# Minimum direct gap and mean nearest-neighbour distance across crystals that contain germanium

We look at 13 crystals that contain germanium. Their minimum direct gap and mean nearest-neighbour distance were calculated with PBE. The code was GPAW 26.7.0.

\begin{tabular}{lrrr}
\hline
crystal & structure & minimum direct gap (eV) & mean nearest-neighbour distance (Å) \\
\hline
SiGe & P-3m1 & 0.231 & 2.422 \\
Ge6Te3Se2S & C2/m & 0.270 & 2.833 \\
Si2Ge3Sn & Imm2 & 0.273 & 2.463 \\
WSiGeS6 & P2 & 0.332 & 2.186 \\
Si3Ge & Pmma & 0.594 & 2.390 \\
SiGe & C2/m & 0.643 & 2.401 \\
Si9Ge5 & C2 & 0.940 & 2.396 \\
Hf5GeN8 & Pm & 1.269 & 2.015 \\
Si2GeC3 & I-4m2 & 2.123 & 1.920 \\
Sr2TiGeO6 & Fm-3m & 2.728 & 2.095 \\
Ge2N2O & Imm2 & 2.844 & 1.819 \\
Si3GeC4 & P3m1 & 3.265 & 1.908 \\
GePbB2O6 & R-3 & 4.093 & 1.561 \\
\hline
\end{tabular}

There is a tendency here. A larger minimum direct gap mostly means a smaller mean nearest-neighbour distance. Compare SiGe (C2/m) with WSiGeS6. SiGe (C2/m) has the larger minimum direct gap: 0.643 eV against 0.332 eV. Its mean nearest-neighbour distance is larger, though: 2.401 Å against 2.186 Å. The minimum direct gap ranges from 0.231 eV for SiGe (P-3m1) to 4.093 eV for GePbB2O6. For the 3 crystals that contain oxygen, the mean minimum direct gap comes to 3.222 eV. For all other crystals, it comes to 0.994 eV.